The table below gives calculated work function and surface energy for 14 films that contain silver, obtained with PBE as implemented in Quantum ESPRESSO 7.5.

```
crystal         crystal structure    film  work function (eV)  surface energy (J/m²)
InAg3(100)                 I4/mmm   4.2 Å               4.166                  0.712
Al3Ag(100)                   C2/m   4.8 Å               4.290                  0.722
YAgPb(10-10)                P-62m  19.6 Å               3.119                  1.032
Al2AgPd(110)              Heusler   4.4 Å               4.569                  0.822
CoCu2Ag(110)               P4/mmm   7.6 Å               4.396                  1.250
In2Ag(101)                 I4/mcm   4.5 Å               4.020                  0.510
Al2CuAg(010)                   Cm   8.9 Å               4.371                  0.873
In4NiAg(100)                 I422   6.8 Å               4.051                  0.470
AlAg(001)                I4_1/amd   8.4 Å               4.457                  0.962
Al3CuAg(11-20)               P3m1   8.5 Å               4.408                  0.788
NiAgSn2(10-10)              P-3m1  10.8 Å               4.253                  0.792
Ag2Au(0001)             CdI2 type   7.2 Å               4.619                  0.878
Ag2PdO2(010)                 Immm   9.1 Å               5.102                  0.701
TaAg3(111)             Cu3Au type   7.2 Å               4.363                  1.044
```

Across the set, work function ranges from 3.119 eV for YAgPb(10-10) to 5.102 eV for Ag2PdO2(010). There is no discernible trend connecting work function with surface energy in this set. CoCu2Ag(110) and Al2CuAg(010) have nearly the same work function (4.396 eV and 4.371 eV) but clearly different values of surface energy (1.250 J/m² and 0.873 J/m²).